### Crystals of two elements compared by density of states near the Fermi level and elastic constant C12

We calculated the density of states near the Fermi level and elastic constant C12 of 11 crystals of two elements with RPBE. The calculations used GPAW. The table gives the results.

\begin{tabular}{lrrr}
\hline
crystal & structure & DOS within 0.2 eV of the Fermi level (states/eV per atom) & C12 (GPa) \\
\hline
TaC & zinc blende & 0.37 & 166.1 \\
HfPt & CsCl type & 0.82 & 156.3 \\
NiSi2 & fluorite & 0.30 & 120.5 \\
ScPt & CsCl type & 0.63 & 108.1 \\
HfRu & CsCl type & 0.23 & 103.7 \\
ScRu & CsCl type & 0.99 & 85.2 \\
TaGe & zinc blende & 0.85 & 79.3 \\
ScGa & CsCl type & 0.49 & 63.8 \\
AlP & rock salt & 0.34 & 55.4 \\
InAs & rock salt & 0.62 & 26.5 \\
LaBi & rock salt & 0.12 & 13.6 \\
\hline
\end{tabular}

The elastic constant C12 is highest for TaC, at 166.1 GPa, and lowest for LaBi, at 13.6 GPa. The elastic constant C12 does not follow the density of states near the Fermi level in any clear way here. With similar densities of states near the Fermi level of 0.63 states/eV per atom and 0.62 states/eV per atom, ScPt and InAs still differ in elastic constant C12, at 108.1 GPa and 26.5 GPa.